# C-axis phonon-limited resistivity at 300 K, mean nearest-neighbour distance and electron mean free path at 300 K in crystals that contain zirconium

This table covers 10 crystals that contain zirconium. It shows c-axis phonon-limited resistivity at 300 K, mean nearest-neighbour distance and electron mean free path at 300 K. Each value is a PBEsol result from the unnamed code.

```
crystal	c-axis phonon-limited resistivity at 300 K (μΩ cm)	mean nearest-neighbour distance (Å)	electron mean free path at 300 K (nm)
Zr2Si (I4/mcm)	11.8	2.7437	9.6
ZrGa3 (I4/mmm)	13.7	2.7305	12.3
Zr2S (P6_3/mmc)	36.5	2.6129	5.5
Zr2AlN (R-3m)	28.3	2.4307	7.2
ZrTaC2 (P-6m2)	30.7	2.2501	2.8
Zr2VC3 (P-3m1)	47.6	2.2241	2.4
ZrMoN2 (P312)	69.8	2.2022	4.0
ZrNb3N4 (P-6m2)	75.9	2.1962	12.9
Zr2TiN3 (I4/mmm)	29.6	2.1711	3.3
ZrNb2VN4 (P3m1)	134.4	2.1532	9.5
```

Look at c-axis phonon-limited resistivity at 300 K and mean nearest-neighbour distance side by side. A higher c-axis phonon-limited resistivity at 300 K usually comes with a smaller mean nearest-neighbour distance. Take Zr2VC3 and Zr2TiN3. Zr2VC3 has the higher c-axis phonon-limited resistivity at 300 K, 47.6 μΩ cm against 29.6 μΩ cm. But its mean nearest-neighbour distance is larger, 2.2241 Å against 2.1711 Å. Compare the two ends. Zr2Si shows the largest mean nearest-neighbour distance, 2.7437 Å. ZrNb2VN4 shows the smallest mean nearest-neighbour distance, 2.1532 Å.